Computed formation energy, effective electron mass and density of crystals of space group P4/mmm

The table lists the formation energy, effective electron mass and density of 8 crystals of space group P4/mmm, which we calculate with LDA in VASP.

```
crystal	formation energy (eV/atom)	electron mass (mₑ)	density (g/cm³)
CsPbBrCl2	-1.593	0.2	4.60
K2TaSbO6	-2.505	0.3	6.42
Mg2ZrSnO6	-2.361	0.3	4.59
BaSrHfSnO6	-3.214	0.4	7.59
BaCaHf2O6	-3.718	0.5	7.72
SrCaTi2O6	-3.561	0.5	4.70
BaSrTi2O6	-3.559	0.5	5.79
Ba2HfTiO6	-3.653	0.6	7.52
```

CsPbBrCl2 shows the highest formation energy in the table (-1.593 eV/atom), while BaCaHf2O6 shows the lowest (-3.718 eV/atom). Crystals with a larger effective electron mass mostly have a lower formation energy. Ba2HfTiO6 and BaCaHf2O6 run against this tendency: Ba2HfTiO6 has the larger effective electron mass of the two (0.6 mₑ against 0.5 mₑ), yet its formation energy, -3.653 eV/atom, is higher than that of BaCaHf2O6, -3.718 eV/atom. Measured volumes are usually a little larger than those from LDA, and measured densities correspondingly a little lower.